### Films that contain zinc: computed work function, band gap, mean nearest-neighbour distance and surface energy

I calculated the work function, band gap, mean nearest-neighbour distance and surface energy of 11 films that contain zinc with r2SCAN in the unnamed plane-wave code. The results are in the table.

| crystal | crystal structure | film | work function (eV) | band gap (eV) | mean nearest-neighbour distance (Å) | surface energy (J/m²) |
|---|---|---|---|---|---|---|
| Th3LaZn2(110) | Fmm2 | 9.7 Å | 3.231 | 0.0 | 2.976 | 1.1 |
| Mn2ZnO6(10-10) | P-31m | 12.4 Å | 7.461 | 0.0 | 1.770 | 0.3 |
| MgZnO2(100) | Cmmm | 11.6 Å | 6.035 | 0.0 | 1.912 | 3.2 |
| ZnCd3O4(010) | C2/m | 8.2 Å | 4.942 | 0.0 | 2.142 | 1.5 |
| Zn5Au(10-10) | P-62m | 4.1 Å | 4.111 | 0.0 | 2.559 | 1.0 |
| ZnGaCuIr(100) | I-4m2 | 5.7 Å | 4.637 | 0.0 | 2.548 | 1.6 |
| Ti2ZnSn(110) | Pmmm | 11.8 Å | 4.237 | 0.0 | 2.799 | 1.3 |
| SrZn2Ag(110) | P4/mmm | 7.3 Å | 3.014 | 0.0 | 2.810 | 0.4 |
| Mg2ZnAg(110) | Heusler | 14.1 Å | 4.028 | 0.0 | 2.825 | 0.9 |
| ZnSnSbAs(11-20) | R3m | 6.4 Å | 5.043 | 0.0 | 2.557 | 0.6 |
| Zn3Ru(100) | I4/mmm | 3.7 Å | 3.836 | 0.0 | 2.481 | 1.6 |

As a tendency, a larger work function goes with a smaller mean nearest-neighbour distance. Ti2ZnSn(110) and Zn3Ru(100) go against this. The work function of Ti2ZnSn(110) is larger (4.237 eV against 3.836 eV), but its mean nearest-neighbour distance is larger (2.799 Å against 2.481 Å). The mean nearest-neighbour distance is largest for Th3LaZn2(110) (2.976 Å) and smallest for Mn2ZnO6(10-10) (1.770 Å).